Calculated mean nearest-neighbour distance and density for crystals that contain iridium

The table lists the mean nearest-neighbour distance and density of 11 crystals that contain iridium, calculated with SevenNet-0 in SevenNet 0.13.0. The formula alone fixes the mean atomic mass, so it is not a calculated result.

| crystal | structure | mean nearest-neighbour distance (Å) | density (g/cm³) | mean atomic mass (u) |
|---|---|---|---|---|
| HfTiIr6 | Fm-3m | 2.7754 | 18.944 | 172.5 |
| FeIr | R-3m | 2.5947 | 16.233 | 124.0 |
| Al4NiIr2Ru | R-3m | 2.5600 | 10.063 | 81.5 |
| LaIrSi3 | I4mm | 2.5431 | 7.511 | 83.1 |
| Al8CuIr2Ru | Cmmm | 2.5306 | 6.217 | 63.7 |
| Co3Ir | Pmm2 | 2.4999 | 13.078 | 92.3 |
| Mn3Ir | P6_3/mmc | 2.4664 | 12.592 | 89.3 |
| Ba2SrIrO6 | Fm-3m | 2.2190 | 6.627 | 65.0 |
| LiInIr4O8 | F-43m | 2.0880 | 9.667 | 72.8 |
| CuIrO3 | R-3c | 1.9184 | 9.403 | 60.8 |
| Sc3IrC4 | Immm | 1.8907 | 6.598 | 46.9 |

A higher mean atomic mass tends to go with a larger mean nearest-neighbour distance. Co3Ir and Al4NiIr2Ru go against this tendency: Co3Ir has the higher mean atomic mass (92.3 u against 81.5 u), yet its mean nearest-neighbour distance is smaller (2.4999 Å against 2.5600 Å).